Calculated mean nearest-neighbour distance and formation energy for crystals of space group Pmmm

We take 21 crystals of space group Pmmm and compare their mean nearest-neighbour distance and formation energy, calculated with r2SCAN using VASP.

```
crystal      mean nearest-neighbour distance (Å)  formation energy (eV/atom)
Co2NiPt                                     2.45                     −0.0833
Ta2SiGe                                     2.61                     −0.1209
Ta3Al5                                      2.76                     −0.2710
CsKNa2Au4                                   3.14                     −0.2837
Al6Cu5Pt                                    2.57                     −0.3433
Co2PdRuSi8                                  2.32                     −0.3452
Sn4SeS3                                     2.91                     −0.3921
Cd2Sn2TeS3                                  2.83                     −0.4467
Na3InSe2                                    2.77                     −0.7471
Mg3HgTe2Se2                                 2.84                     −0.8481
ZrHf3Se8                                    2.79                     −1.1362
Sc3InN4                                     2.26                     −1.6202
Sc3AlN4                                     2.17                     −1.9294
Ba2LaCu3O7                                  2.11                     −2.0648
WSiO4                                       1.82                     −2.2880
TaWO4                                       1.99                     −2.3900
Mg3ZnO4                                     2.10                     −2.6720
TiNb3O8                                     2.00                     −2.9327
HfTi3O8                                     1.97                     −3.4624
HfTiO4                                      2.00                     −3.5811
ZrHf3O8                                     2.18                     −3.8202
```

Co2NiPt has the highest formation energy in the table, −0.0833 eV/atom, while ZrHf3O8 has the lowest, −3.8202 eV/atom. Crystals with a larger mean nearest-neighbour distance tend to have a higher formation energy as well, though not in every case. The trend fails for Mg3HgTe2Se2 and Co2NiPt. Mg3HgTe2Se2 leads in mean nearest-neighbour distance, 2.84 Å to 2.45 Å, and yet its formation energy of −0.8481 eV/atom is lower than the −0.0833 eV/atom of Co2NiPt. Averaged over the 8 crystals that contain oxygen, the formation energy is −2.9014 eV/atom, against −0.6590 eV/atom for the rest.